## Table of volume per atom, minimum direct gap and density for a set of crystals that contain germanium

This table brings together the volume per atom, minimum direct gap and density of 8 crystals that contain germanium. The numbers come from calculations with rev-vdW-DF2 in CP2K 2026.2. One column, the mean atomic mass, is simply worked out from the formula rather than calculated.

| crystal | structure | volume per atom (Å³) | mean atomic mass (u) | minimum direct gap (eV) | density (g/cm³) |
|---|---|---|---|---|---|
| GeBi3SbSe7 | P3m1 | 28.059 | 114.5 | 0.2 | 6.8 |
| Ba2GeO4 | I4/mmm | 15.228 | 58.8 | 2.6 | 6.4 |
| Ge3N4 | I-43d | 11.699 | 39.1 | 1.5 | 5.6 |
| Ge8Te4SeS3 | R-3m | 24.357 | 79.2 | 0.2 | 5.4 |
| CdGe2I6 | P-3m1 | 37.333 | 113.2 | 2.1 | 5.0 |
| SiGe3 | R3m | 23.017 | 61.5 | 0.2 | 4.4 |
| SiGe | R-3m | 22.027 | 50.4 | 0.4 | 3.8 |
| Si2GeO6 | C2 | 12.738 | 25.0 | 4.6 | 3.3 |

- CdGe2I6 stands out with the largest volume per atom in the table (37.333 Å³), and Ge3N4 has the smallest volume per atom (11.699 Å³).
- There is a general tendency for a larger volume per atom to come with a higher mean atomic mass, with some exceptions.
- Compare GeBi3SbSe7 with CdGe2I6: the mean atomic mass is higher for GeBi3SbSe7 (114.5 u against 113.2 u), while the volume per atom is smaller (28.059 Å³ against 37.333 Å³).